Films with (100) faces and their ionisation energy and band gap

We used the unnamed code with PBEsol to calculate the ionisation energy and band gap of 12 films with (100) faces. The table shows the values.

| crystal | crystal structure | film | ionisation energy (eV) | band gap (eV) |
|---|---|---|---|---|
| V2O5(100) | Pmmn | 7.1 Å | 7.63 | 2.0 |
| KLaTiO4(100) | P4/nmm | 5.7 Å | 4.28 | 2.4 |
| ZrHfO4(100) | I-4m2 | 4.0 Å | 7.38 | 4.5 |
| LiGeBO4(100) | I-4 | 4.5 Å | 7.20 | 2.2 |
| SrCl2(100) | Pnnm | 16.5 Å | 7.53 | 5.0 |
| Li2SO4(100) | P2_1/c | 8.1 Å | 7.21 | 5.9 |
| HfO2(100) | P2_1/c | 15.1 Å | 7.27 | 3.6 |
| LiInO2(100) | I4_1/amd | 4.3 Å | 5.55 | 1.9 |
| GeO2(100) | rutile | 6.6 Å | 8.47 | 2.4 |
| PbO2(100) | Pbcn | 7.6 Å | 7.76 | 0.5 |
| ZnGeO3(100) | Pnma | 5.1 Å | 6.45 | 1.4 |
| BaCu2PbO3(100) | – | 13 Å, Pb at the surface | 4.43 | 0.9 |

In this set, the ionisation energy does not follow the band gap in any clear way. The ionisation energy ranges from 4.28 eV for KLaTiO4(100) to 8.47 eV for GeO2(100).